Here we look at 7 point defects in crystals that contain magnesium. The table shows their outward shift of the neighbours and maximum gap near the Fermi level. We calculated these values with PBE, using Quantum ESPRESSO 7.5.

| crystal | crystal structure | defect | mean outward shift of neighbours (Å) | max. gap near the Fermi level (eV) |
|---|---|---|---|---|
| Mg2Zn2CdO5 | R3m | Cd-on-Zn antisite (site 2 of 2), cell of 30 atoms | 0.18 | 0.45 |
| Mg2Zn3CdO6 | Cm | Cd-on-Mg antisite (site 1 of 2), cell of 24 atoms | 0.17 | 0.66 |
| Y2MgTe4 | P-6m2 | Y-on-Mg antisite, cell of 28 atoms | 0.10 | 1.05 |
| MgZnO2 | R3m | Zn-on-Mg antisite, +3% biaxial strain in the (0001) plane, cell of 28 atoms | 0.02 | 1.44 |
| MgZn3Cd2O6 | C222 | Mg-on-Zn antisite (site 2 of 2), cell of 24 atoms | −0.01 | 0.68 |
| MgSiO3 | R32 | O vacancy (next to 2 Mg and 2 Si), cell of 39 atoms | −0.09 | 2.77 |
| La2MgGeO6 | Pmm2 | O vacancy (site 1 of 5), cell of 29 atoms | −0.53 | 2.98 |

A pattern appears when we sort by outward shift of the neighbours. As the outward shift of the neighbours becomes larger, the maximum gap near the Fermi level mostly becomes smaller. Some crystals may break the pattern. Not every crystal follows this trend. Compare the Y-on-Mg antisite in Y2MgTe4 with the Mg-on-Zn antisite in MgZn3Cd2O6. The Y-on-Mg antisite in Y2MgTe4 has the larger outward shift of the neighbours of the two, 0.10 Å against −0.01 Å. Yet its maximum gap near the Fermi level is larger, 1.05 eV against 0.68 eV. Some crystals contain cadmium. There are 3 of them. On average, their maximum gap near the Fermi level is 0.60 eV. For the others, the average is 2.06 eV.